**Table of maximum zone-centre phonon frequency without LO shift and formation energy for crystals of space group P-4m2**

We calculated the maximum zone-centre phonon frequency without LO shift and formation energy of 7 crystals of space group P-4m2 with MACE-MPA-0 in MACE. The table collects the results.

| crystal | max. phonon at Γ, no LO shift (cm⁻¹) | formation energy (eV/atom) |
|---|---|---|
| HfGeO4 | 708.2 | -2.5264 |
| Hf3NbO8 | 681.9 | -3.3984 |
| HfTiO4 | 670.9 | -3.3272 |
| Zr2TiNbO8 | 632.9 | -3.1088 |
| V2CoNiSi2 | 355.8 | -0.4083 |
| Nb2Co3Ir3 | 219.2 | -0.3558 |
| Cs2Ba2Br3Cl3 | 210.6 | -2.2515 |

Crystals with a higher formation energy tend to have a lower maximum zone-centre phonon frequency without LO shift. Compared with HfTiO4, HfGeO4 has the higher formation energy (-2.5264 eV/atom against -3.3272 eV/atom), yet its maximum zone-centre phonon frequency without LO shift is higher, at 708.2 cm⁻¹ against 670.9 cm⁻¹. The formation energy ranges from -3.3984 eV/atom for Hf3NbO8 to -0.3558 eV/atom for Nb2Co3Ir3. Averaged over the 4 crystals that contain oxygen, the formation energy is -3.0902 eV/atom. The remaining crystals average -1.0052 eV/atom.